Using MACE 0.3.16 and MACE-MPA-0, the surface energy and mean nearest-neighbour distance were calculated for 6 films with (001) faces that contain selenium. The results are tabulated below.

| crystal | crystal structure | film | surface energy (J/m²) | mean nearest-neighbour distance (Å) |
|---|---|---|---|---|
| Cr3Se4(001) | C2/m | 17.2 Å | 0.961 | 2.488 |
| CuPSe(001) | Pnma | 10.7 Å | 0.774 | 2.220 |
| PdSe2(001) | Pa-3 | 12.5 Å | 0.194 | 2.468 |
| HfSe2(001) | P2_1/c | 6.5 Å | 0.185 | 2.545 |
| Bi2Se3(001) | Pnma | 11.4 Å | 0.173 | 2.750 |
| SnSe(001) | rock salt | 12.0 Å | 0.091 | 2.754 |

There is a general tendency for the mean nearest-neighbour distance to decrease as the surface energy increases, with some departures from it. One departure concerns Cr3Se4(001) and CuPSe(001). The surface energy is 0.961 J/m² for Cr3Se4(001) and 0.774 J/m² for CuPSe(001), while the mean nearest-neighbour distance is 2.488 Å and 2.220 Å respectively, so the mean nearest-neighbour distance of Cr3Se4(001) is larger despite the higher surface energy.